For 14 tin-doped crystals, the maximum atomic spin moment, density of states near the Fermi level and distance to the site's neighbours given below were obtained from PBEsol calculations carried out in the unnamed code.

| crystal | crystal structure | defect | max. spin moment of an atom (μB) | DOS within 0.4 eV of the Fermi level (states/eV per atom) | mean distance to neighbours (Å) |
|---|---|---|---|---|---|
| MnInO3 | P6_3/mmc | Sn-doped, cell of 30 atoms | 3.38 | 0.16 | 2.014 |
| Sr2TiFeO6 | P4/mmm | Sn-doped, cell of 40 atoms | 2.56 | 0.18 | 2.021 |
| VO2 | P4_2/mnm | Sn-doped, cell of 24 atoms | 1.01 | 0.48 | 2.049 |
| Al2NiO4 | spinel | Sn-doped, cell of 56 atoms | 1.51 | 0.42 | 2.064 |
| Ti2MnFeO6 | R3 | Sn-doped, cell of 40 atoms | 3.83 | 0.42 | 2.078 |
| ZrTi2Cr2N5 | R3m | Sn-doped, cell of 40 atoms | 2.21 | 0.37 | 2.158 |
| FeSb3 | Im-3 | Sn-doped, cell of 32 atoms | 0.87 | 0.74 | 2.474 |
| Fe2SiGe | P-6m2 | Sn-doped, cell of 36 atoms | 1.32 | 0.78 | 2.506 |
| MnCo2Si | Heusler | Sn-doped, cell of 32 atoms | 2.90 | 0.40 | 2.520 |
| Al4CoNi3 | Im-3m | Sn-doped, cell of 32 atoms | 0.40 | 0.55 | 2.547 |
| MnNi2Sb | Heusler | Sn-doped, cell of 32 atoms | 3.43 | 0.58 | 2.614 |
| TaAlCo2 | Heusler | Sn-doped, cell of 32 atoms | 1.00 | 0.59 | 2.615 |
| MnPt3 | Cu3Au type | Sn-doped, cell of 32 atoms | 3.80 | 0.67 | 2.776 |
| FeGe2 | I4/mcm | Sn-doped, cell of 24 atoms | 1.23 | 0.57 | 2.915 |

The highest density of states near the Fermi level in the table belongs to Sn-doped Fe2SiGe (0.78 states/eV per atom), the lowest density of states near the Fermi level to Sn-doped MnInO3 (0.16 states/eV per atom). Distance to the site's neighbours and density of states near the Fermi level are positively correlated in this set: crystals whose distance to the site's neighbours is larger mostly have a higher density of states near the Fermi level. One exception concerns Sn-doped FeGe2 and Sn-doped Fe2SiGe. The distance to the site's neighbours is larger for Sn-doped FeGe2 (2.915 Å) than for Sn-doped Fe2SiGe (2.506 Å), whereas the density of states near the Fermi level is lower for Sn-doped FeGe2 (0.57 states/eV per atom) than for Sn-doped Fe2SiGe (0.78 states/eV per atom). The comparison of Sn-doped ZrTi2Cr2N5 with Sn-doped VO2 also departs from the trend. Although the distance to the site's neighbours of Sn-doped ZrTi2Cr2N5 is larger (2.158 Å compared with 2.049 Å), its density of states near the Fermi level of 0.37 states/eV per atom is lower than the 0.48 states/eV per atom found for Sn-doped VO2. The 5 crystals that contain oxygen have a mean density of states near the Fermi level of 0.33 states/eV per atom, compared with 0.58 states/eV per atom for the others.